## Crystals of three elements, calculated Young's modulus, elastic constant C12 and transverse speed of sound

Calculated values (PET-OMat-S+D3(BJ), UPET) of the Young's modulus, elastic constant C12 and transverse speed of sound for 13 crystals of three elements follow.

```
crystal           Young's modulus (GPa)  C12 (GPa)  transverse speed of sound (km/s)
Sc2AlN3 (R3)                     163.42      174.0                               4.2
LiAl5S8 (F-43m)                  111.74       68.8                               4.0
ZnCd2Te3 (I-4m2)                  38.96       23.1                               1.6
Cd2HgTe3 (I-4m2)                  27.67       23.6                               1.3
Ti3Si3N8 (P-6)                   146.31      158.1                               4.0
Al4AsP3 (P-4m2)                  113.07       35.0                               4.0
Cd2HgS3 (P3m1)                    44.52       46.4                               1.7
Rb2SnBr6 (Fm-3m)                  17.50       11.9                               1.3
Ga5InSb6 (P3m1)                   63.75       34.9                               2.1
Cd2TeS (I-42d)                    35.65       41.9                               1.6
Ga2InP3 (P6_3mc)                 102.05       52.7                               3.0
Ga3InP4 (P-4m2)                  106.65       29.3                               3.1
MgGeN2 (R-3m)                    360.76       97.8                               5.3
```

The highest elastic constant C12 in the table belongs to Sc2AlN3 (174.0 GPa), the lowest to Rb2SnBr6 (11.9 GPa). The tendency is clear but not strict: a higher transverse speed of sound usually means a higher elastic constant C12. Al4AsP3 goes against this: its transverse speed of sound is higher than that of Ga2InP3 (4.0 km/s against 3.0 km/s), yet its elastic constant C12 is lower (35.0 GPa against 52.7 GPa).